For 13 crystals that contain silicon, the maximum atomic spin moments were calculated with RPBE in VASP and are given in the table. The calculations were based on structures previously relaxed with PBEsol. The mean atomic mass is not a calculated result but follows from the formula.

\begin{tabular}{lrrr}
\hline
crystal & structure & mean atomic mass (u) & max. spin moment of an atom (μB) \\
\hline
Hf3Co3SiGe2 & P-6 & 98.40 & 0.232 \\
Nb3Co3SiGe2 & P-6 & 69.87 & 0.232 \\
Zr3Co3SiGe2 & P-6 & 69.31 & 0.237 \\
Co8Si3Ge & Pm & 52.36 & 0.411 \\
HfCoNiSi2 & I-4m2 & 70.46 & 0.492 \\
CrIr3Si4 & R3 & 92.62 & 0.576 \\
VSiC2 & P3m1 & 25.76 & 0.631 \\
FeWSi2 & Amm2 & 73.96 & 1.061 \\
MnFeW2Si4 & Pmc2\_1 & 73.85 & 1.198 \\
MnFeW2Si4 & Pmm2 & 73.85 & 1.234 \\
TiNi4SiO8 & F-43m & 31.34 & 1.522 \\
MnIr3Si4 & R3 & 92.99 & 1.720 \\
MnCrIr6Si8 & R3 & 92.81 & 1.739 \\
\hline
\end{tabular}

For these crystals, the maximum atomic spin moment shows no clear dependence on the mean atomic mass. For CrIr3Si4 and MnCrIr6Si8, the mean atomic mass is almost the same (92.62 u, 92.81 u), whereas the maximum atomic spin moment is clearly different (0.576 μB, 1.739 μB).